Fermi velocity and volume per atom of crystals that contain aluminium

For each of 11 crystals that contain aluminium, the table gives the Fermi velocity and volume per atom as calculated with r2SCAN in GPAW 26.7.0.

| crystal | structure | mean Fermi velocity (×10⁵ m/s) | volume per atom (Å³) |
|---|---|---|---|
| TaAl | R-3m | 5.064 | 17.2 |
| LiAl2Rh | Heusler | 8.508 | 13.6 |
| Al2NiW | Heusler | 4.271 | 13.6 |
| Al2Ni | antifluorite | 9.240 | 15.0 |
| TiAlCoCu | Pmm2 | 3.327 | 13.0 |
| Al2Ni | Immm | 7.415 | 13.1 |
| BaAlSi | P-6m2 | 4.982 | 28.0 |
| AlCu2Ag | F-43m | 12.920 | 13.7 |
| LiAlAg2 | P4/mmm | 12.851 | 15.6 |
| Al2Pt | I4/mmm | 9.946 | 15.1 |
| TaAl2 | fluorite | 3.801 | 20.3 |

Of all the entries, BaAlSi has the largest volume per atom, at 28.0 Å³. The smallest volume per atom, 13.0 Å³, is found for TiAlCoCu. No clear link between the volume per atom and the Fermi velocity appears in these data. With volume per atom values of 13.6 Å³ and 13.7 Å³, LiAl2Rh and AlCu2Ag are nearly matched, while their Fermi velocity values of 8.508 ×10⁵ m/s and 12.920 ×10⁵ m/s are not.